### Band gap, mean nearest-neighbour distance and lattice parameter c across crystals of space group P-42m that contain phosphorus

For 7 crystals of space group P-42m that contain phosphorus, the table gives band gap, mean nearest-neighbour distance and lattice parameter c. Everything in it was computed with PBEsol in GPAW.

| crystal | band gap (eV) | mean nearest-neighbour distance (Å) | c (Å) |
|---|---|---|---|
| In4AsPN2 | 0.00 | 2.3059 | 5.4666 |
| In4AsP2N | 0.00 | 2.3561 | 5.6865 |
| Al2GaInP4 | 1.45 | 2.3971 | 5.5571 |
| Mg2CdCu3P4 | 0.00 | 2.4048 | 5.7318 |
| SrLiAl2InP4 | 0.89 | 2.4624 | 6.1760 |
| SrLiAlIn2P4 | 0.64 | 2.5112 | 5.7995 |
| Mg3Cd3P4 | 0.41 | 2.6002 | 5.9959 |

Of all the crystals listed, SrLiAl2InP4 has the largest lattice parameter c and In4AsPN2 the smallest lattice parameter c: 6.1760 Å and 5.4666 Å, respectively. Broadly, the crystals with a larger mean nearest-neighbour distance are the ones with a larger lattice parameter c, though there are exceptions. A case that breaks the pattern is Al2GaInP4. Its mean nearest-neighbour distance is larger than that of In4AsP2N (2.3971 Å vs. 2.3561 Å), and still its lattice parameter c is smaller, 5.5571 Å against 5.6865 Å for In4AsP2N.